Values of defect formation energy and density of states near the Fermi level for 10 point defects in crystals that contain niobium. They were calculated in VASP with PBE.

```
crystal     crystal structure                                                                                    defect  defect formation energy (eV)  DOS within 0.4 eV of the Fermi level (states/eV per atom)
TaNbCo4                 F-43m                                                       Ta-on-Co antisite, cell of 24 atoms                          0.62                                                      1.401
Ti2NbAl5                 Pmm2  Nb-on-Al antisite (site 2 of 5), −3% biaxial strain in the (100) plane, cell of 32 atoms                          0.88                                                      0.591
TiNbN2                  P-6m2                                                       Nb-on-Ti antisite, cell of 36 atoms                          1.04                                                      0.428
TiNbCN                    R3m                                                         C-on-N antisite, cell of 28 atoms                          1.24                                                      0.337
ZrTaNb2Si8               C222                                Si vacancy (next to 3 Nb, 9 Si and 2 Zr), cell of 35 atoms                          1.83                                                      0.324
Ti2Ta2NbC5                 Cm                                         Nb-on-Ti antisite (site 1 of 2), cell of 30 atoms                          0.73                                                      0.316
TiNbAl6                  Cmmm                                                       Nb-on-Ti antisite, cell of 48 atoms                         -0.11                                                      0.310
Hf2TaNbN4                P3m1                                                              Nb vacancy, cell of 31 atoms                          2.17                                                      0.309
YNbC2                    R-3m                                                               C vacancy, cell of 27 atoms                          0.10                                                      0.272
HfNbC2                   Pmmn                                                              Nb vacancy, cell of 31 atoms                          6.15                                                      0.266
```

The Ta-on-Co antisite in TaNbCo4 has the highest density of states near the Fermi level in the table, 1.401 states/eV per atom. The Nb vacancy in HfNbC2 has the lowest density of states near the Fermi level, 0.266 states/eV per atom. No clear trend connects defect formation energy with density of states near the Fermi level for these crystals.